Crystals of space group P-6m2 compared by mean nearest-neighbour distance, band gap and density

The table lists the mean nearest-neighbour distance, band gap and density of 7 crystals of space group P-6m2, calculated with PBE+D4 in CP2K 2026.2.

```
crystal,mean nearest-neighbour distance (Å),band gap (eV),density (g/cm³)
InAuTe2,2.8076,0.000,6.9
GaInO2,2.0578,0.000,6.1
CaCdAsCl,2.7067,0.000,3.8
GaBPN,1.8478,0.172,3.6
GaInTe2,2.6960,0.186,5.6
AlBN2,1.6515,2.208,2.3
Mg3ZnO4,2.0191,2.385,3.7
```

Of the crystals in the table, 3 contain indium. Their mean band gap is 0.062 eV, against 1.191 eV for the remaining crystals. Crystals with a higher density tend to have a smaller band gap. Compare GaInTe2 (density 5.6 g/cm³, band gap 0.186 eV) with CaCdAsCl (density 3.8 g/cm³, band gap 0.000 eV). The density is higher for GaInTe2, but the band gap is larger, contrary to the tendency.